### Transverse speed of sound, Poisson's ratio, longitudinal speed of sound and estimated Vickers hardness calculated for crystals that contain indium

Using VASP, the transverse speed of sound, Poisson's ratio, longitudinal speed of sound and estimated Vickers hardness were calculated at the PBEsol level for 14 crystals that contain indium, and the values are summarised in the following table.

\begin{tabular}{lrrrrr}
\hline
crystal & structure & transverse speed of sound (km/s) & Poisson's ratio & longitudinal speed of sound (km/s) & estimated Vickers hardness (GPa) \\
\hline
Ga2InP3 & P3m1 & 3.14 & 0.261 & 5.53 & 7 \\
Ga2InSbAs2 & I-4m2 & 2.41 & 0.265 & 4.27 & 5 \\
Al3GaInAs5 & Cm & 2.88 & 0.270 & 5.13 & 6 \\
Al4GaInAs6 & C222 & 2.93 & 0.270 & 5.23 & 6 \\
GaInSbAs & Pmm2 & 2.23 & 0.278 & 4.01 & 4 \\
GaIn2As2P & I-4m2 & 2.49 & 0.279 & 4.50 & 5 \\
AlInSbAs & P3m1 & 2.32 & 0.292 & 4.27 & 4 \\
In4Sb3P & Pmm2 & 2.03 & 0.292 & 3.74 & 3 \\
In3Sb2P & Imm2 & 2.08 & 0.292 & 3.83 & 4 \\
InP & wurtzite & 2.59 & 0.293 & 4.79 & 5 \\
GaIn5SbP5 & P3m1 & 2.46 & 0.293 & 4.55 & 4 \\
In4SbP3 & P-43m & 2.32 & 0.297 & 4.32 & 4 \\
In4As3P & Pmm2 & 2.24 & 0.298 & 4.18 & 4 \\
Al2GaIn3N6 & P3m1 & 3.49 & 0.305 & 6.60 & 11 \\
\hline
\end{tabular}

Crystals with a higher transverse speed of sound generally have a higher longitudinal speed of sound as well. Ga2InSbAs2 and In4SbP3 depart from this pattern: with 2.41 km/s against 2.32 km/s, Ga2InSbAs2 has the higher transverse speed of sound, yet its longitudinal speed of sound of 4.27 km/s is lower than the 4.32 km/s found for In4SbP3. The 7 crystals that contain antimony have a mean longitudinal speed of sound of 4.14 km/s, compared with 5.14 km/s for the remainder. Values of the longitudinal speed of sound range from 3.74 km/s for In4Sb3P to 6.60 km/s for Al2GaIn3N6.